Crystals of space group Cmmm: calculated mean nearest-neighbour distance, density and formation energy

Listed below are the mean nearest-neighbour distance, density and formation energy of 7 crystals of space group Cmmm, as calculated using PBEsol and the GPAW 26.7.0 code. The mean atomic mass listed in the table follows from the composition and requires no calculation.

\begin{tabular}{lrrrr}
\hline
crystal & mean nearest-neighbour distance (Å) & mean atomic mass (u) & density (g/cm³) & formation energy (eV/atom) \\
\hline
RbKAl2Cl8 & 2.510 & 39 & 2.5 & -1.68 \\
GeTeO4 & 1.962 & 44 & 6.2 & -1.21 \\
TaFeO4 & 1.987 & 50 & 7.5 & -2.12 \\
Rb6BrCl5 & 3.373 & 64 & 3.5 & -1.94 \\
AlIn & 3.036 & 71 & 5.5 & 0.19 \\
NbW & 2.769 & 138 & 14.0 & -0.06 \\
AgW3 & 2.710 & 165 & 17.2 & 0.32 \\
\hline
\end{tabular}

For most of the crystals, a higher mean atomic mass goes together with a higher formation energy. One departure from the trend involves TaFeO4 and RbKAl2Cl8: TaFeO4 has the higher mean atomic mass of the two (50 u versus 39 u) but the lower formation energy (−2.12 eV/atom versus −1.68 eV/atom). The formation energy ranges from −2.12 eV/atom for TaFeO4 to 0.32 eV/atom for AgW3.